Using PET-MAD-S 1.6+D3(BJ) as implemented in UPET, the mean nearest-neighbour distance, Young's modulus and elastic constant C33 of 19 crystals of four elements were calculated. The results are shown below.

```
crystal      structure  mean nearest-neighbour distance (Å)  Young's modulus (GPa)  C33 (GPa)
Al2GaBN4         I-42m                                 1.72                 372.17      350.2
Li2VBiO6            R3                                 1.88                 156.59      230.0
Ba2TiSnO6       P4/mmm                                 2.16                 273.36      310.7
YAlInN3           P3m1                                 2.23                 268.91      408.6
Ba2Hf2N3F3       P-4m2                                 2.27                 186.17      229.1
Y2ScInN4           R3m                                 2.34                 268.11      342.0
GaCd2CuS4        I-42m                                 2.35                  59.34       94.5
MgZn4Se2S3         R3m                                 2.36                  75.07      126.3
GaAgTeS            R3m                                 2.39                  36.10       75.6
Ga3SbAsP          P3m1                                 2.43                  96.61      137.8
Zn2Cd3Se2S3        R3m                                 2.45                  52.54      109.0
Al3GaSbAs3         R3m                                 2.47                  90.38      131.9
Al4Te2SeS         P3m1                                 2.52                  44.60       31.9
MgZnAsI           P3m1                                 2.54                  32.85       40.6
AlGa3Sb3As         R3m                                 2.57                  82.10      117.1
TiSn3Se4S4        P3m1                                 2.59                  53.26       36.7
CdAg2SnTe4       I-42m                                 2.78                  27.59       50.8
SrCaI2F2          R-3m                                 2.78                  26.05       25.2
ScBiTe2Se          R3m                                 2.90                  60.90       55.5
```

Crystals with a higher Young's modulus mostly also have a higher elastic constant C33. Al4Te2SeS goes against this trend. Its Young's modulus is higher than that of CdAg2SnTe4, 44.60 GPa against 27.59 GPa. Yet its elastic constant C33 is lower, 31.9 GPa against 50.8 GPa. The Young's modulus is highest for Al2GaBN4 and lowest for SrCaI2F2, with values of 372.17 GPa and 26.05 GPa. For the 4 crystals in the table that contain nitrogen, the mean Young's modulus comes to 273.84 GPa. The remaining crystals have a mean of 77.82 GPa.